Below are the mean nearest-neighbour distance and work function of 14 films that contain nitrogen, all calculated with PBEsol in Quantum ESPRESSO 7.5.

```
crystal,crystal structure,film,mean nearest-neighbour distance (Å),work function (eV)
TaMoN2(10-10),P-3m1,7.5 Å,2.121,4.469
Zr2N(001),rutile,8.2 Å,2.158,3.117
Hf6CN5(100),C2/m,6.8 Å,2.195,2.308
TaN(10-10),P-62m,16.4 Å,2.073,4.444
Zr4AsN3(10-10),–,"11 Å, As at the surface",2.338,4.880
Zr4HfN5(010),Immm,6.8 Å,2.203,2.242
ZrN(110),rock salt,9.6 Å,2.200,2.788
Sc2InN3(100),P2_1/m,5.5 Å,2.092,5.265
HfMoN2(11-20),P-6m2,3.6 Å,2.032,3.208
Nb3CN2(001),Immm,4.7 Å,2.133,3.678
Zr4CN3(10-10),–,"11 Å, C at the surface",2.254,4.621
Ti5C2N3(100),C2/m,6.7 Å,2.001,3.298
Ta3CN2(010),Ama2,4.5 Å,1.999,4.657
WMoN2(11-20),P-6m2,8.5 Å,2.104,4.477
```

I can't see any clear relation between the work function and the mean nearest-neighbour distance in this table. The largest mean nearest-neighbour distance belongs to Zr4AsN3(10-10) (2.338 Å), while Ta3CN2(010) has the smallest (1.999 Å).